Calculations with EAM in LAMMPS 22 Jul 2025 give the surface energy and mean nearest-neighbour distance shown here. The set holds 14 films with (111) faces.

```
crystal     crystal structure    film  surface energy (J/m²)  mean nearest-neighbour distance (Å)
Au3Pt(111)         Cu3Au type   7.0 Å                    0.6                                 2.80
Al2Pd(111)       antifluorite  17.2 Å                    0.9                                 2.58
NiAg3(111)         Cu3Au type   6.8 Å                    1.0                                 2.74
Au3Pd(111)         Cu3Au type   7.1 Å                    1.1                                 2.78
Cu(111)                   fcc  22.7 Å                    1.2                                 2.55
Ti3Ag(111)         Cu3Au type   4.7 Å                    1.2                                 2.84
Pd(111)                   fcc  11.4 Å                    1.2                                 2.70
AuPd3(111)         Cu3Au type   9.1 Å                    1.4                                 2.73
Pt(111)                   fcc   4.6 Å                    1.4                                 2.61
AlCu3(111)         Cu3Au type   8.5 Å                    1.4                                 2.55
NiCu3(111)         Cu3Au type   6.1 Å                    1.5                                 2.52
FePd3(111)         Cu3Au type   9.0 Å                    1.6                                 2.67
TaCo3(111)         Cu3Au type   4.2 Å                    2.0                                 2.51
Co(111)                   fcc  10.2 Å                    2.3                                 2.48
```

As a rule, a larger mean nearest-neighbour distance goes with a lower surface energy. Some crystals may not follow it. Ti3Ag(111) goes against this. Its mean nearest-neighbour distance is larger than that of Al2Pd(111), 2.84 Å against 2.58 Å. Yet its surface energy is higher: 1.2 J/m² against 0.9 J/m². The highest surface energy belongs to Co(111) (2.3 J/m²). The lowest surface energy belongs to Au3Pt(111) (0.6 J/m²). Split the table in two. The 3 crystals that contain gold average 1.0 J/m² in surface energy, the others 1.4 J/m².